**Computed minimum optical phonon frequency, Poisson's ratio, mean nearest-neighbour distance and Young's modulus for crystals that contain oxygen**

The table lists the minimum optical phonon frequency, Poisson's ratio, mean nearest-neighbour distance and Young's modulus of 8 crystals that contain oxygen, calculated with MACE-MPA-0 in MACE.

```
crystal     structure  min. optical phonon at Γ (cm⁻¹)  Poisson's ratio  mean nearest-neighbour distance (Å)  Young's modulus (GPa)
NaRu2BiO6      P4/mmm                           -135.7           0.3723                                2.121                 124.11
InAsO3            R3m                            122.3           0.3586                                1.889                  66.00
MgZn4O5        P6_3mc                             33.0           0.3549                                1.999                 112.36
TaNb2VO8         P2/m                             48.6           0.3228                                1.974                 164.12
Sr2ZrPbO6        P4/m                            -51.1           0.2697                                2.226                 173.43
Li2NbBiO6         R-3                            118.7           0.2591                                2.019                 171.57
Ba3ZrSn2O9     P4/mmm                             69.0           0.2499                                2.269                 205.88
Sr6GeSnO2        Imm2                             18.8           0.2248                                2.711                  78.18
```

As a tendency, crystals whose Poisson's ratio is higher have a smaller mean nearest-neighbour distance. An exception is NaRu2BiO6: its Poisson's ratio is higher than that of TaNb2VO8 (0.3723 against 0.3228), yet its mean nearest-neighbour distance is larger (2.121 Å against 1.974 Å). Of the crystals listed, NaRu2BiO6 has the highest Poisson's ratio, at 0.3723, and Sr6GeSnO2 the lowest Poisson's ratio, at 0.2248. The table reports imaginary frequencies with a negative sign. Any such mode means that the structure, as given, is not stable.